### Table of band gaps for crystals of space group P2_1/m

The band gaps in this table belong to 16 crystals of space group P2_1/m and result from calculations with HSE06@PBE in GPAW. A separate r2SCAN+D3(BJ) relaxation fixed the crystal structures before this step. The column with the mean atomic mass follows from the formula and does not depend on the calculations.

| crystal | band gap (eV) | mean atomic mass (u) |
|---|---|---|
| H6C6Br3N | 4.459 | 20.74 |
| SbPO4 | 5.459 | 36.12 |
| SbAsO4 | 4.611 | 43.45 |
| MgSnO2 | 2.585 | 43.75 |
| ZrS3 | 2.151 | 46.85 |
| Mo2SeS3 | 1.291 | 61.18 |
| CdSnO2 | 1.071 | 65.78 |
| HfS3 | 2.051 | 68.67 |
| Ga3InSe4 | 1.467 | 79.98 |
| Sb4Se3S3 | 1.318 | 82.01 |
| Mo2TeSe2S | 1.368 | 84.92 |
| W2SeS3 | 1.414 | 90.47 |
| HfSeS | 1.536 | 96.51 |
| Sb4Te3S3 | 0.823 | 96.60 |
| W2Se3S | 1.371 | 106.11 |
| BiSbTe3 | 0.607 | 142.71 |

As the band gap rises, the mean atomic mass tends to fall. HfSeS does not fit this tendency: its band gap is larger than that of Mo2SeS3 (1.536 eV against 1.291 eV), yet its mean atomic mass is higher, 96.51 u against 61.18 u. Averaged over the 4 crystals that contain oxygen, the band gap comes to 3.431 eV. The other crystals give a mean of 1.655 eV. The band gap is largest for SbPO4, at 5.459 eV, and smallest for BiSbTe3, at 0.607 eV.